### Results for point defects in crystals that contain selenium: maximum shift of a host atom, gap between filled and empty levels and defect formation energy

VASP 6.6.1 calculations at the PBE+D3(BJ) level provide the maximum shift of a host atom, gap between filled and empty levels and defect formation energy listed here for 10 point defects in crystals that contain selenium.

| crystal | crystal structure | defect | max. shift of a host atom (Å) | gap between filled and empty levels (eV) | defect formation energy (eV) |
|---|---|---|---|---|---|
| TiSnSeS3 | P3m1 | Ti-on-Sn antisite, +1.6% biaxial strain in the (0001) plane, cell of 24 atoms | 0.135 | 0.000 | -2.010 |
| PtSn3Se8 | P2/m | Li interstitial, cell of 25 atoms | 0.190 | 0.000 | -1.467 |
| Se | P3_121 | Li interstitial, cell of 28 atoms | 0.205 | 0.000 | -0.589 |
| GeSnSe3S | P3m1 | Ge interstitial, cell of 25 atoms | 0.305 | 0.000 | -0.272 |
| SnSe2 | P6_3mc | H interstitial, −3% biaxial strain in the (0001) plane, cell of 25 atoms | 0.391 | 0.000 | 0.602 |
| ZrHfSe4 | P-3m1 | Se vacancy (site 1 of 4), cell of 35 atoms | 0.328 | 0.000 | 3.143 |
| Mo2Se3S | P3m1 | S vacancy, −1% biaxial strain in the (0001) plane, cell of 23 atoms | 0.035 | 0.139 | 3.510 |
| W4TeSe7 | Cm | Se-on-W antisite (site 4 of 4), cell of 24 atoms | 0.570 | 0.000 | 3.976 |
| WSe2 | P6_3/mmc | W interstitial, −3% biaxial strain in the (0001) plane, cell of 25 atoms | 1.020 | 0.000 | 6.231 |
| ZrHf3SeS7 | Cm | Hf vacancy (site 3 of 3), cell of 23 atoms | 0.901 | 0.644 | 6.988 |

The largest maximum shift of a host atom in the table belongs to the W interstitial in WSe2 (1.020 Å), the smallest to the S vacancy in Mo2Se3S (0.035 Å). Crystals with a larger maximum shift of a host atom mostly have a higher defect formation energy as well. Against the tendency, the Li interstitial in Se has a larger maximum shift of a host atom than the S vacancy in Mo2Se3S (0.205 Å against 0.035 Å) and still a defect formation energy that is lower, -0.589 eV against 3.510 eV. For the defect energies, the defects are neutral and the reference for exchanged atoms is the pure elements.